# Results for films with (010) faces that contain arsenic: electron affinity, surface energy and ionisation energy

Here are the electron affinity, surface energy and ionisation energy of 8 films with (010) faces that contain arsenic. None of these values is taken from experiment: each comes from my own PBE calculation in VASP 6.6.1.

| crystal | crystal structure | film | electron affinity (eV) | surface energy (J/m²) | ionisation energy (eV) |
|---|---|---|---|---|---|
| Al2GaAsP2(010) | Imm2 | 17.8 Å | 4.28 | 0.91 | 5.292 |
| Al3As2P(010) | Imm2 | 18.0 Å | 4.40 | 0.72 | 5.409 |
| Ga4As3P(010) | Cm | 10.1 Å | 4.12 | 0.60 | 5.005 |
| Al3SbAsP(010) | Imm2 | 4.1 Å | 3.65 | 0.54 | 5.022 |
| AlGa2Sb2As(010) | Imm2 | 6.4 Å | 4.66 | 0.53 | 4.710 |
| AlGaIn3As3N2(010) | Cm | 5.8 Å | 4.38 | 0.52 | 4.955 |
| GaIn2SbAs2(010) | Imm2 | 13.1 Å | 4.13 | 0.46 | 4.557 |
| Ga3Sb2As(010) | Imm2 | 19.3 Å | 4.37 | 0.45 | 4.530 |

Sorting the crystals by surface energy does not bring their electron affinity into any recognisable order. I find the largest electron affinity for AlGa2Sb2As(010) (4.66 eV) and the smallest for Al3SbAsP(010) (3.65 eV).

For Al3SbAsP(010) the surface energy is 0.54 J/m², for AlGa2Sb2As(010) it is 0.53 J/m², nearly the same value. The electron affinity, in contrast, is 3.65 eV for Al3SbAsP(010) and 4.66 eV for AlGa2Sb2As(010). Of the crystals in the table, 4 contain phosphorus. Their mean electron affinity is 4.11 eV, against 4.38 eV for the remaining ones.